## Worked example: distance to the site's neighbours and substitution energy of germanium-doped crystals

The table below lists the distance to the site's neighbours and substitution energy of 8 germanium-doped crystals, all calculated with r2SCAN in the unnamed code.

```
crystal  crystal structure                      defect  mean distance to neighbours (Å)  substitution energy (eV)
V2GaC             P6_3/mmc  Ge-doped, cell of 32 atoms                           2.7923                     0.136
Pd                     fcc  Ge-doped, cell of 27 atoms                           2.7345                    −1.686
GaInSb2                R3m  Ge-doped, cell of 32 atoms                           2.7199                     1.159
Ir                     fcc  Ge-doped, cell of 27 atoms                           2.7113                     0.677
WSi2                I4/mmm  Ge-doped, cell of 27 atoms                           2.6889                     5.750
AlB2                P6/mmm  Ge-doped, cell of 24 atoms                           2.4567                     2.740
Nb2C             CdI2 type  Ge-doped, cell of 27 atoms                           2.4041                     4.020
MoN               P6_3/mmc  Ge-doped, cell of 32 atoms                           2.3421                     3.280
```

Crystals with a larger distance to the site's neighbours tend, on the whole, to have a lower substitution energy. Compare Ge-doped WSi2 with Ge-doped MoN: Ge-doped WSi2 has the larger distance to the site's neighbours, 2.6889 Å as against 2.3421 Å, and yet its substitution energy (5.750 eV) is higher than that of Ge-doped MoN (3.280 eV). The largest distance to the site's neighbours in the table belongs to Ge-doped V2GaC, at 2.7923 Å, and the smallest to Ge-doped MoN, at 2.3421 Å. The defects are neutral, and their energies are for atoms exchanged with the pure elements.